We consider 6 crystals of space group Pm-3n. Their density and lattice parameter a were calculated at the revPBE level with SIESTA and are listed in the table. The mean atomic mass needs no calculation, since it follows from the chemical formula alone.

\begin{tabular}{lrrr}
\hline
crystal & mean atomic mass (u) & density (g/cm³) & a (Å) \\
\hline
ReW3 & 184.43 & 18.899 & 5.0611 \\
RuW3 & 163.15 & 17.020 & 5.0310 \\
TcW3 & 162.13 & 16.712 & 5.0535 \\
W3Mo & 161.87 & 16.281 & 5.0926 \\
Nb3Sb & 100.12 & 8.776 & 5.3316 \\
Nb3Sn & 99.36 & 8.597 & 5.3546 \\
\hline
\end{tabular}

The mean atomic mass and the density put the crystals in identical order, with no exceptions. The density ranges from 8.597 g/cm³ for Nb3Sn to 18.899 g/cm³ for ReW3.